Films that contain carbon: work function and density of states near the Fermi level

The table below lists the calculated work function and density of states near the Fermi level of 15 films that contain carbon, obtained with PBE in VASP 6.6.1. Structural relaxation was not part of these runs: it had been done before with PBEsol.

```
crystal,crystal structure,film,work function (eV),DOS within 0.2 eV of the Fermi level (states/eV per atom)
Si2GeC(100),P-4m2,12.2 Å,4.3,0.133
Hf3C2N(001),I4/mmm,13.7 Å,3.1,0.164
TiTaNbC3(010),Imm2,6.6 Å,3.5,0.240
Al2CS(11-20),R3m,8.5 Å,4.0,0.257
LiC6(10-10),P6/mmm,11.2 Å,5.5,0.283
W2SiC(11-20),P-6m2,8.9 Å,4.5,0.411
WSiC2(11-20),P3m1,4.6 Å,4.4,0.428
Hf4CN2(100),I-4m2,9.0 Å,3.0,0.453
Y2CO(10-10),R-3m,6.0 Å,3.4,0.470
Ca5B2C3O5(100),–,"9 Å, B at the surface",2.6,0.474
SnC(001),Pnnm,5.3 Å,4.4,0.491
Zr2SeC(11-20),R-3m,6.9 Å,3.4,0.527
HfMoCN(11-20),P3m1,8.9 Å,4.0,0.583
Ta2C(11-20),CdI2 type,7.7 Å,3.6,0.633
ZrHf2C3(10-10),P-3m1,8.5 Å,3.9,0.643
```

At the top of the range stands LiC6(10-10), with a work function of 5.5 eV. At the bottom stands Ca5B2C3O5(100), with 2.6 eV. Plotted against each other, work function and density of states near the Fermi level would show no clear trend in this table. Splitting the table helps. For the 3 crystals that contain silicon, the mean work function is 4.4 eV, and for the remaining ones it is 3.7 eV.